We calculated the net spin moments per atom of 7 crystals that contain germanium with SCAN. The calculations used GPAW 26.7.0. The table gives the results. Structural relaxation was done separately, with PBE. The mean atomic mass is not a calculated result. It follows from the formula.

| crystal | mean atomic mass (u) | net moment per atom (μB) |
|---|---|---|
| VFeIrGe (F-43m) | 93 | 0.50 |
| VFeCoGe (F-43m) | 60 | 0.50 |
| FeGe (P2_13) | 64 | 0.84 |
| FeGe (NiAs type) | 64 | 0.94 |
| FeGe (P6/mmm) | 64 | 1.07 |
| FeGe (P6_3/mmc) | 64 | 1.24 |
| FeGe (zinc blende) | 64 | 1.34 |

No clear trend connects the net spin moment per atom with the mean atomic mass in this set.